**Computed volume per atom and formation energy of crystals of three elements**

The volume per atom and formation energy in the following table are calculated values. They were obtained with PBE in GPAW for 7 crystals of three elements. Unlike the other columns, the mean atomic mass comes straight from the formula and not from the calculations.

| crystal | structure | volume per atom (Å³) | mean atomic mass (u) | formation energy (eV/atom) |
|---|---|---|---|---|
| Zn2SeS | R-3m | 17.901 | 60.4 | -0.444 |
| Al5CuMo2 | P4/mmm | 14.819 | 48.8 | -0.268 |
| HfTiB2 | P2_1/m | 11.940 | 62.0 | -0.742 |
| Mg6Bi3Sb | Cm | 27.965 | 89.5 | -0.263 |
| Ga2NiTe4 | P-42m | 29.489 | 101.2 | -0.213 |
| K2PtF6 | P-3m1 | 15.940 | 43.0 | -2.153 |
| TaSi4C5 | Imm2 | 11.270 | 35.3 | -0.033 |

Crystals with a larger volume per atom tend to have a higher mean atomic mass as well. Not every pair fits. Take K2PtF6 (volume per atom 15.940 Å³, mean atomic mass 43.0 u) and HfTiB2 (volume per atom 11.940 Å³, mean atomic mass 62.0 u): K2PtF6 has the larger volume per atom, yet its mean atomic mass is lower. The largest volume per atom in the table belongs to Ga2NiTe4 and the smallest volume per atom to TaSi4C5. With PBE, calculated volumes tend to be slightly larger than measured ones, which makes the densities slightly too low.